**Density of states near the Fermi level and Fermi velocity computed for crystals of space group P3m1**

We calculated the density of states near the Fermi level and Fermi velocity of 13 crystals of space group P3m1 with LDA, using SIESTA 5.4.2. The results are listed below. The geometries used here come from earlier relaxations with PBE. No calculation is needed for the mean atomic mass, since the formula determines it.

```
crystal  DOS within 0.2 eV of the Fermi level (states/eV per atom)  mean atomic mass (u)  mean Fermi velocity (×10⁵ m/s)
FeCoNi                                                       1.295                    58                           2.353
NiRhRu2                                                      1.279                    91                           3.210
NiCuMo                                                       1.135                    73                           3.716
CoNiCu                                                       1.130                    60                           2.867
NiIrRu2                                                      1.049                   113                           3.857
Co2AgRu                                                      0.997                    82                           3.050
TiWCN                                                        0.584                    64                           2.280
TaCrN2                                                       0.520                    65                           3.333
TiMoN2                                                       0.440                    43                           2.459
TiWC                                                         0.374                    81                           2.150
PtTeSe                                                       0.336                   134                           4.851
TaNbC                                                        0.310                    95                           3.109
SiGeSn2                                                      0.235                    85                           4.235
```

Compared pair by pair, the crystal whose Fermi velocity is higher usually has the higher mean atomic mass too. CoNiCu and TiWC run counter to this tendency. The Fermi velocity of CoNiCu (2.867 ×10⁵ m/s) exceeds that of TiWC (2.150 ×10⁵ m/s), whereas the mean atomic mass of CoNiCu (60 u) is lower than that of TiWC (81 u). The same happens with NiCuMo and TaNbC: NiCuMo has the higher Fermi velocity, 3.716 ×10⁵ m/s versus 3.109 ×10⁵ m/s, while its mean atomic mass, 73 u, is lower than that of TaNbC, 95 u. The Fermi velocity ranges from 2.150 ×10⁵ m/s for TiWC to 4.851 ×10⁵ m/s for PtTeSe.